**Data brief: lattice parameter c and Fermi velocity of crystals of space group Cmme**

Each row is one of 9 crystals of space group Cmme. The columns give lattice parameter c and Fermi velocity. Every value was calculated with PBEsol, using VASP.

```
crystal,c (Å),mean Fermi velocity (×10⁵ m/s)
TaW,9.029,5.850
NbMo,9.034,6.354
FeCo,7.896,2.704
MnFe,7.929,2.418
NbAg,9.133,5.405
AgW,9.274,5.657
AgMo,9.197,5.638
TiMo,8.862,2.960
FeMo,8.206,4.413
```

Sorting by Fermi velocity roughly sorts by lattice parameter c too. The crystals with a higher Fermi velocity mostly show a larger lattice parameter c. TaW goes against this trend. Its Fermi velocity is higher than that of NbAg, 5.850 ×10⁵ m/s against 5.405 ×10⁵ m/s. Yet its lattice parameter c is smaller, 9.029 Å against 9.133 Å.

One more case is NbMo against AgW. For Fermi velocity, NbMo has 6.354 ×10⁵ m/s and AgW has 5.657 ×10⁵ m/s. For lattice parameter c, NbMo has 9.034 Å and AgW has 9.274 Å. NbMo thus combines the higher Fermi velocity with the smaller lattice parameter c. Split the table by whether the crystals contain iron. The 3 that do average 3.178 ×10⁵ m/s in Fermi velocity. The rest average 5.311 ×10⁵ m/s.